Density, mean nearest-neighbour distance and band gap across crystals of space group P-3m1

For 9 crystals of space group P-3m1, we calculated the density, mean nearest-neighbour distance and band gap with r2SCAN, using VASP, and collect the results here.

```json
[
  {"crystal": "Co5AuSn6", "density (g/cm³)": 9.3, "mean nearest-neighbour distance (Å)": 2.5207, "band gap (eV)": 0.00},
  {"crystal": "BaMg2N2", "density (g/cm³)": 4.5, "mean nearest-neighbour distance (Å)": 2.3336, "band gap (eV)": 1.33},
  {"crystal": "Ca3HfTi2O9", "density (g/cm³)": 4.9, "mean nearest-neighbour distance (Å)": 2.0699, "band gap (eV)": 2.77},
  {"crystal": "Cd2HgF6", "density (g/cm³)": 7.3, "mean nearest-neighbour distance (Å)": 2.3382, "band gap (eV)": 2.49},
  {"crystal": "SrSn2Sb2", "density (g/cm³)": 5.5, "mean nearest-neighbour distance (Å)": 3.0676, "band gap (eV)": 0.00},
  {"crystal": "Hf2VC3", "density (g/cm³)": 10.9, "mean nearest-neighbour distance (Å)": 2.2219, "band gap (eV)": 0.00},
  {"crystal": "LaYAl2O6", "density (g/cm³)": 5.0, "mean nearest-neighbour distance (Å)": 1.9436, "band gap (eV)": 4.15},
  {"crystal": "KAlMo2O8", "density (g/cm³)": 3.4, "mean nearest-neighbour distance (Å)": 1.8579, "band gap (eV)": 4.31},
  {"crystal": "HfCrN2", "density (g/cm³)": 10.1, "mean nearest-neighbour distance (Å)": 2.1750, "band gap (eV)": 0.00}
]
```

The 3 crystals that contain oxygen have a mean band gap of 3.74 eV, the others 0.64 eV. On the whole, entries whose density is higher show a smaller band gap. LaYAl2O6 runs against this trend: its density is higher than that of BaMg2N2 (5.0 g/cm³ against 4.5 g/cm³), yet its band gap, at 4.15 eV, is larger than the 1.33 eV of BaMg2N2.